### Volume per atom and density of crystals of space group P3m1

The table below holds 13 crystals of space group P3m1. Its columns give the volume per atom and density. The values come from calculations with PET-OMat-S+D3(BJ) in UPET. Mean atomic mass needs no calculation of the crystal. The formula fixes it.

```
crystal,mean atomic mass (u),volume per atom (Å³),density (g/cm³)
ZnHgO2,74.49,14.7,8.432
Hg4TeSeS2,134.13,29.0,7.671
LaGdO3,68.83,15.2,7.526
ZnHgSeS,94.25,24.2,6.458
Mo2TeS3,69.28,18.9,6.084
Al2Tl2Se3S,91.46,26.1,5.822
AlGa5N6,38.30,11.3,5.616
Ga4TeSe3,80.43,25.8,5.178
Zn3Se2S,64.36,21.6,4.955
Al5GaSb6,77.93,29.1,4.449
AlGa2P3,43.23,20.2,3.549
KNa2Nb3S9,43.49,23.0,3.140
SiGeP2,40.67,22.8,2.960
```

Crystals with a higher mean atomic mass mostly have a larger volume per atom as well. This is a tendency, not a strict rule. One exception is ZnHgO2 against SiGeP2. ZnHgO2 has the higher mean atomic mass (74.49 u against 40.67 u). Yet its volume per atom is smaller: 14.7 Å³ against 22.8 Å³. Among the crystals that contain selenium, 5 in all, the mean volume per atom is 25.3 Å³. Among the remaining ones it is 19.4 Å³. The range of the volume per atom runs from 11.3 Å³ for AlGa5N6 to 29.1 Å³ for Al5GaSb6.